This table presents the change in volume per atom and distance to the site's neighbours of 14 bismuth-doped crystals. The values were computed with PBE+D3(BJ) using GPAW.

```
crystal      crystal structure                                                                defect  change in volume (%)  mean distance to neighbours (Å)
TiS2                 CdI2 type                                            Bi-doped, cell of 27 atoms                  4.49                            2.658
GeSnSe3S                  P3m1                                            Bi-doped, cell of 24 atoms                  4.35                            2.861
TaMoSe2S2                P-6m2                                            Bi-doped, cell of 24 atoms                  2.69                            3.019
Sn2TeS3                   P3m1                                            Bi-doped, cell of 24 atoms                  2.17                            3.031
ZrTi2S6                  P-3m1                                            Bi-doped, cell of 36 atoms                  1.69                            2.656
GaIn3TeSe3                P3m1                                            Bi-doped, cell of 32 atoms                  1.50                            2.849
Zr2TiSe3S3                P3m1                                            Bi-doped, cell of 36 atoms                  1.33                            2.756
NbMoSeS3                  P3m1                                            Bi-doped, cell of 24 atoms                  1.08                            3.041
Sb2S3                     R-3m  Bi-doped, +1.5% biaxial strain in the (0001) plane, cell of 35 atoms                  0.84                            3.012
Mo2TeSe2S                 P3m1                                            Bi-doped, cell of 24 atoms                  0.25                            2.878
Mo4Te3Se2S3               P3m1                                            Bi-doped, cell of 36 atoms                  0.07                            2.874
WTeS                     P-6m2                                            Bi-doped, cell of 24 atoms                 -0.09                            2.872
MoS2                  P6_3/mmc    Bi-doped, +1% biaxial strain in the (0001) plane, cell of 24 atoms                 -0.13                            2.606
HfTeS                     P3m1                                            Bi-doped, cell of 27 atoms                 -0.44                            3.059
```

The distance to the site's neighbours is largest for Bi-doped HfTeS, with 3.059 Å, and smallest for Bi-doped MoS2, with 2.606 Å. The change in volume per atom and the distance to the site's neighbours show no evident connection across these crystals. The 3 crystals that contain titanium have a mean distance to the site's neighbours of 2.690 Å, compared with 2.918 Å for the others.